**Mean nearest-neighbour distance and formation energy for a set of crystals that contain silicon**

The mean nearest-neighbour distance and formation energy of 16 crystals that contain silicon were calculated with MACE at the MACE-MPA-0 level and are collected in the table.

```
crystal,mean nearest-neighbour distance (Å),formation energy (eV/atom)
Si3CO8 (R3m),1.511,-2.34
TiCoSi (Pnma),2.402,-0.85
Zr2HfSiO8 (I-4m2),1.855,-3.26
MgSi2GeP4 (I-4),2.337,-0.17
Nb4CoSi (P4/mcc),2.584,-0.38
CoPdIr2Si8 (Cmmm),2.381,-0.42
HfSiSnC (P3m1),2.253,0.33
Si5Ge5Sn2 (Pm),2.439,0.08
Cu4SiSnO8 (I-4),1.836,-1.20
SiC (Cm),1.766,0.39
NiRu2Si2Ge (P4/mmm),2.506,-0.41
NbIr2MoSi2 (Pmn2_1),2.460,-0.70
CoNiPtSi6 (I4mm),2.352,-0.42
Ru5Si2Ge (P2/m),2.450,-0.35
Ti7IrSi8 (Pm),2.459,-0.70
MgAg2SiO4 (I-4),1.891,-1.88
```

Of these crystals, SiC has the highest formation energy, at 0.39 eV/atom, whilst Zr2HfSiO8 has the lowest formation energy, at -3.26 eV/atom. Knowing the mean nearest-neighbour distance of a crystal here says little about its formation energy. The mean nearest-neighbour distance hardly separates Zr2HfSiO8 (1.855 Å) from Cu4SiSnO8 (1.836 Å), yet their formation energies are -3.26 eV/atom and -1.20 eV/atom.